## Calculated mean nearest-neighbour distance and net spin moment per atom of crystals that contain manganese

Using PBE in VASP 6.6.1, mean nearest-neighbour distance and net spin moment per atom were calculated for 14 crystals that contain manganese, and the table gives the results.

```
crystal,mean nearest-neighbour distance (Å),net moment per atom (μB)
Mn6CoPt5 (Pmmm),2.645,2.2
MgMnSe2 (P-3m1),2.738,1.2
MnGaPt (P6_3/mmc),2.596,1.2
VMn2AlO6 (R3),1.920,1.0
NaMnF3 (cubic perovskite),2.269,1.0
Ba2MnCoO5 (P4/mmm),2.116,0.7
BaMn2CdO6 (P-6m2),2.084,0.6
MgMnNi4Sn2 (P4/mmm),2.631,0.5
LiMnC2O6 (R32),1.469,0.4
MnZn2Cd3O6 (Cm),2.061,0.4
Sr2TiMnO6 (P4/mmm),2.085,0.3
TiMnPb2O6 (P4/mmm),2.098,0.3
MnGeO3 (R-3),1.951,0.0
MnN (I-4m2),1.863,0.0
```

With a mean nearest-neighbour distance of 2.645 Å and 2.596 Å, Mn6CoPt5 and MnGaPt are close, but their net spin moment per atom differs clearly, 2.2 μB against 1.2 μB. In most cases, the net spin moment per atom is larger where the mean nearest-neighbour distance is larger. Compare TiMnPb2O6 with VMn2AlO6: TiMnPb2O6 has the larger mean nearest-neighbour distance, 2.098 Å against 1.920 Å, and still its net spin moment per atom (0.3 μB) is smaller than that of VMn2AlO6 (1.0 μB). The 8 crystals that contain oxygen have a mean net spin moment per atom of 0.5 μB, the others one of 1.0 μB.